## Data on crystals of space group P-4m2 that contain nitrogen: minimum optical phonon frequency and lattice parameter a

Listed here are 6 crystals of space group P-4m2 that contain nitrogen together with their minimum optical phonon frequency and lattice parameter a, which were computed with PBE+D3(BJ) using CP2K. The mean atomic mass listed in the table is not a result of the calculations but follows directly from the chemical formula.

| crystal | mean atomic mass (u) | min. optical phonon at Γ (cm⁻¹) | a (Å) |
|---|---|---|---|
| In2AsN | 80 | 69.16 | 3.932 |
| In2SbN | 91 | 49.50 | 3.919 |
| In2PN | 69 | 83.23 | 3.872 |
| Al2PN | 25 | 211.76 | 3.472 |
| GaAlN2 | 31 | 251.04 | 3.150 |
| B2PN | 17 | 415.91 | 2.887 |

In general, a larger lattice parameter a goes along with a lower minimum optical phonon frequency in this set. This is not without exceptions. In2AsN, whose lattice parameter a of 3.932 Å is larger than that of In2SbN (3.919 Å), has a minimum optical phonon frequency of 69.16 cm⁻¹, which is higher than the 49.50 cm⁻¹ of In2SbN. The lattice parameter a ranges from 2.887 Å for B2PN up to 3.932 Å for In2AsN.